### Computed transverse speed of sound, elastic constant C12 and density, crystals that contain aluminium

This table holds the transverse speed of sound, elastic constant C12 and density of 11 crystals that contain aluminium, calculated with PBEsol in GPAW 26.7.0.

| crystal | transverse speed of sound (km/s) | C12 (GPa) | density (g/cm³) |
|---|---|---|---|
| ScAl3O6 (R3) | 5.504 | 172.26 | 3.960 |
| TaAlRu2 (Heusler) | 3.449 | 161.82 | 11.833 |
| AlNiRu (P3m1) | 3.396 | 151.41 | 8.182 |
| MnCr3AlGa (P4mm) | 4.112 | 132.71 | 7.103 |
| La2ScAlO6 (P4/mmm) | 4.303 | 126.54 | 6.199 |
| Ta2Al3Ir (P6_3/mmc) | 3.128 | 112.92 | 11.586 |
| Ta2Al3Rh (P6_3/mmc) | 3.302 | 100.93 | 9.978 |
| Lu2MgAl (Heusler) | 2.308 | 51.78 | 7.442 |
| AlGa4As5 (I-4) | 2.896 | 43.40 | 4.909 |
| Al4Sb3As (P-43m) | 2.741 | 43.28 | 4.141 |
| Al3SbAs2 (P3m1) | 2.987 | 40.45 | 3.914 |

As a rule in this table, a higher transverse speed of sound goes together with a higher elastic constant C12. Al3SbAs2 and Lu2MgAl go against this. Al3SbAs2 has the higher transverse speed of sound of the two, 2.987 km/s compared with 2.308 km/s, but its elastic constant C12, 40.45 GPa, is lower than the 51.78 GPa of Lu2MgAl. I get the highest transverse speed of sound for ScAl3O6, at 5.504 km/s, and the lowest transverse speed of sound for Lu2MgAl, at 2.308 km/s. Mean transverse speed of sound: 2.875 km/s for the 3 crystals that contain arsenic, 3.688 km/s for the others.